## Calculated values of density of states near the Fermi level and work function for films with (110) faces

Here I collect 11 films with (110) faces and give their density of states near the Fermi level and work function, each calculated with optB88-vdW using CP2K. The geometries were fixed in advance by a relaxation with PBE, and these calculations used them as they were.

```
crystal       crystal structure    film  DOS within 0.2 eV of the Fermi level (states/eV per atom)  work function (eV)
LuPtBi(110)        half-Heusler  11.8 Å                                                      0.199                3.96
Ti2CN(110)               P4/mmm   8.6 Å                                                      0.274                3.86
TiTaC2(110)              P4/mmm  13.3 Å                                                      0.314                4.16
LiGa2Ru(110)            Heusler  10.7 Å                                                      0.466                4.42
ZrN(110)              rock salt   8.1 Å                                                      0.553                3.27
ZrTiSi4(110)               F222   8.6 Å                                                      0.641                4.16
MoSiGe(110)                I4mm   7.0 Å                                                      0.712                4.38
Hf2CuPt(110)             P4/mmm   9.4 Å                                                      0.938                4.30
W4Mo(110)                  C2/m   4.2 Å                                                      1.029                4.66
Pt3Ir(110)               P4/mmm   4.0 Å                                                      1.390                6.01
Ti3Mo4(110)                C2/m   4.2 Å                                                      1.440                4.52
```

The highest density of states near the Fermi level in the table belongs to Ti3Mo4(110), at 1.440 states/eV per atom, and the lowest to LuPtBi(110), at 0.199 states/eV per atom. As a tendency, the density of states near the Fermi level and the work function rise together in this table. Compare ZrN(110) with LuPtBi(110). Although ZrN(110) has the higher density of states near the Fermi level, 0.553 states/eV per atom against 0.199 states/eV per atom, its work function of 3.27 eV is smaller than that of LuPtBi(110), 3.96 eV. If I take the 3 crystals that contain molybdenum, their densities of states near the Fermi level average 1.060 states/eV per atom. For the rest of the table the average is 0.597 states/eV per atom.